# Crystals that contain oxygen: band gap, volume per atom and density

Below are vdW-DF-cx results for 8 crystals that contain oxygen. The calculations were run in SIESTA and give the band gap, volume per atom and density of each crystal.

| crystal | structure | band gap (eV) | volume per atom (Å³) | density (g/cm³) |
|---|---|---|---|---|
| TiGe2O6 | C222 | 3.81 | 17.6 | 3.025 |
| K3TaO8 | I-42m | 2.99 | 15.2 | 3.880 |
| TiO2 | C2/m | 2.77 | 12.0 | 3.695 |
| ZnCuO2 | P3m1 | 0.00 | 11.7 | 5.707 |
| LiCoO2 | R-3m | 0.89 | 8.1 | 5.042 |
| Mg3ZnO4 | P4/mmm | 2.63 | 9.7 | 4.326 |
| TaVO5 | P2/m | 0.56 | 12.5 | 5.905 |
| LiSbO3 | R-3 | 2.38 | 11.7 | 5.005 |

Density and band gap tend to move in opposite directions. Where the density is higher, the band gap is usually smaller. An example against the trend is K3TaO8. Its density of 3.880 g/cm³ exceeds the 3.695 g/cm³ of TiO2. Its band gap of 2.99 eV is nonetheless larger than that of TiO2, which is 2.77 eV. The band gap of TiGe2O6 is the largest in this set, at 3.81 eV. At the other end, ZnCuO2 has a band gap of 0.00 eV.